The defect formation energy and gap between filled and empty levels in this table come from LDA calculations in CP2K and cover 14 oxygen vacancies.

| crystal | crystal structure | defect | defect formation energy (eV) | gap between filled and empty levels (eV) |
|---|---|---|---|---|
| GeSnO4 | Cmmm | O vacancy (next to 1 Ge and 2 Sn), cell of 23 atoms | 4.3 | 1.58 |
| VCd2AsO7 | Cm | O vacancy (site 3 of 5), cell of 32 atoms | 4.4 | 0.83 |
| Mg4ZnCdO6 | P2/m | O vacancy (site 2 of 4), cell of 23 atoms | 4.6 | 1.79 |
| Al2CdSnO6 | P-3m1 | O vacancy (next to 3 Al), cell of 29 atoms | 6.3 | 0.00 |
| GeO2 | P4_2/mnm | O vacancy, cell of 23 atoms | 2.2 | 1.56 |
| SnSiO4 | I4_1/amd | O vacancy, cell of 35 atoms | 4.9 | 2.23 |
| TiO2 | Fd-3m | O vacancy, cell of 23 atoms | 6.5 | 0.49 |
| Al2GaInO6 | Cm | O vacancy (next to 3 Al and 1 Ga), cell of 29 atoms | 5.6 | 1.93 |
| Ag2O | P4_2/nnm | O vacancy, +1.5% biaxial strain in the (001) plane, cell of 23 atoms | 0.4 | 0.68 |
| GeSnO2 | P4/nmm | O vacancy (next to 4 Ge), cell of 31 atoms | 4.4 | 0.00 |
| TiGe2SnO8 | Cmmm | O vacancy (next to 2 Ge and 1 Ti), cell of 23 atoms | 4.9 | 0.20 |
| ZrSn3O8 | Immm | O vacancy (site 3 of 3), cell of 23 atoms | 4.6 | 1.23 |
| AlGa2InO6 | Cm | O vacancy (next to 2 Al and 1 Ga), cell of 29 atoms | 5.2 | 1.22 |
| SiGe2SnO8 | P2 | O vacancy (site 3 of 4), cell of 23 atoms | 4.0 | 2.07 |

In this set, gap between filled and empty levels and defect formation energy do not seem to be related in any clear way. The 3 crystals that contain aluminium have a mean defect formation energy of 5.7 eV. The others average 4.1 eV. The defect energies assume neutral defects and atoms taken from or given to the pure elements.